Band gaps of crystals that contain oxygen

Listed below are 12 crystals that contain oxygen with their band gaps, as obtained from evGW@r2SCAN calculations in VASP 6.6.1. Prior to these calculations, all structures were relaxed with HSE06. The mean atomic mass is not a calculated result but follows directly from the chemical formula.

```
crystal    structure  band gap (eV)  mean atomic mass (u)
Bi2O3          P-3m1           1.85                  93.2
ScAuO2          R-3m           3.65                  68.5
HfCd4SiO8       P2/m           2.91                  56.0
ScAgO2          R-3m           4.26                  46.2
LaY2Sc3O9         Cm           5.78                  39.7
Li3BiO4        I-43m           3.95                  36.7
LaY2Al3O9         Cm           4.79                  36.1
GeO2        P4_12_12           7.59                  34.9
NaScO2          R-3m           4.22                  25.0
Li3NbO4        I-43m           7.00                  22.2
LiScO2          R-3m           6.30                  21.0
MgSiO3          Cmcm           8.68                  20.1
```

A tendency is seen for the mean atomic mass to be lower where the band gap is larger. An exception to this tendency is LaY2Sc3O9: its band gap is larger than that of NaScO2 (5.78 eV against 4.22 eV), yet its mean atomic mass is higher (39.7 u against 25.0 u). The largest band gap in the table is found for MgSiO3 (8.68 eV), the smallest for Bi2O3 (1.85 eV). It is not shown by calculations of this type that all of these crystals can be made. Some have so far only been described on paper.